The following table reports calculated band gap, mean nearest-neighbour distance and surface energy for 11 films that contain cadmium, obtained with PBE in the unnamed plane-wave code.

| crystal | crystal structure | film | band gap (eV) | mean nearest-neighbour distance (Å) | surface energy (J/m²) |
|---|---|---|---|---|---|
| MgZn3Cd2O6(100) | C2 | 5.1 Å | 1.32 | 1.95 | 0.812 |
| MgZnCdO3(11-20) | P3m1 | 7.8 Å | 1.04 | 1.95 | 1.167 |
| MgCdO2(10-10) | R-3m | 4.5 Å | 0.00 | 2.02 | 1.335 |
| Be3CdTe2S2(11-20) | R3m | 3.9 Å | 2.64 | 2.20 | 0.193 |
| CdF2(111) | fluorite | 15.8 Å | 3.04 | 2.37 | 0.318 |
| Cd5Se2S3(010) | Cm | 4.3 Å | 2.01 | 2.51 | 0.248 |
| ZnCdTeSe(11-20) | R3m | 15.3 Å | 1.13 | 2.56 | 0.252 |
| CdAs(001) | Pbca | 8.2 Å | 0.67 | 2.57 | 0.332 |
| CdPbTeS(11-20) | R3m | 8.5 Å | 1.81 | 2.61 | 0.097 |
| Zn2Cd2Te3Se(11-20) | R3m | 6.7 Å | 1.51 | 2.64 | 0.236 |
| ZnCd4Te5(100) | Imm2 | 6.9 Å | 1.51 | 2.75 | 0.222 |

The largest band gap in the table belongs to CdF2(111) (3.04 eV) and the smallest band gap to MgCdO2(10-10) (0.00 eV). A higher surface energy is, for most of the crystals, accompanied by a smaller band gap. For CdF2(111) and ZnCd4Te5(100) the trend is reversed: CdF2(111) has the higher surface energy of the two (0.318 J/m² against 0.222 J/m²), while its band gap is larger (3.04 eV against 1.51 eV). The mean band gap is 0.79 eV among the 3 crystals that contain oxygen and 1.79 eV among the remaining ones.